**Maximum atomic spin moment, gap between filled and empty levels and defect formation energy for a set of point defects in crystals that contain silicon**

Below are the maximum atomic spin moment, gap between filled and empty levels and defect formation energy of 7 point defects in crystals that contain silicon, all calculated in the unnamed plane-wave code at the r2SCAN level.

\begin{tabular}{lrrrrr}
\hline
crystal & crystal structure & defect & max. spin moment of an atom (μB) & gap between filled and empty levels (eV) & defect formation energy (eV) \\
\hline
Si3GeO8 & C2 & Si vacancy (site 2 of 2), cell of 23 atoms & 0.763 & 1.113 & 16.7 \\
SiGe4SnN8 & I-4 & Ge vacancy, cell of 27 atoms & 0.644 & 0.523 & 7.7 \\
SiGe3O8 & C2/m & Ge vacancy (site 1 of 2), cell of 47 atoms & 0.624 & 0.268 & 12.0 \\
Tl2HgSiTe4 & I-42m & H interstitial, cell of 33 atoms & 0.169 & 0.050 & 0.9 \\
SiC & wurtzite & C vacancy, −0.75\% biaxial strain in the (0001) plane, cell of 47 atoms & 0.108 & 0.000 & 4.8 \\
SiGeSn2O8 & P2 & Sn vacancy (site 1 of 2), cell of 47 atoms & 0.688 & 0.000 & 11.8 \\
SiGe3Sn2N8 & R3m & Sn vacancy (6-fold site), cell of 27 atoms & 0.547 & 0.000 & 6.7 \\
\hline
\end{tabular}

- Where the defect formation energy is higher, the maximum atomic spin moment tends to be larger too.
- The trend fails for the Ge vacancy in SiGe3O8 against the Ge vacancy in SiGe4SnN8. With the higher defect formation energy (12.0 eV against 7.7 eV), the Ge vacancy in SiGe3O8 has the smaller maximum atomic spin moment (0.624 μB against 0.644 μB).
- Averaged over the 3 crystals that contain oxygen, the defect formation energy is 13.5 eV, against 5.0 eV for the remainder.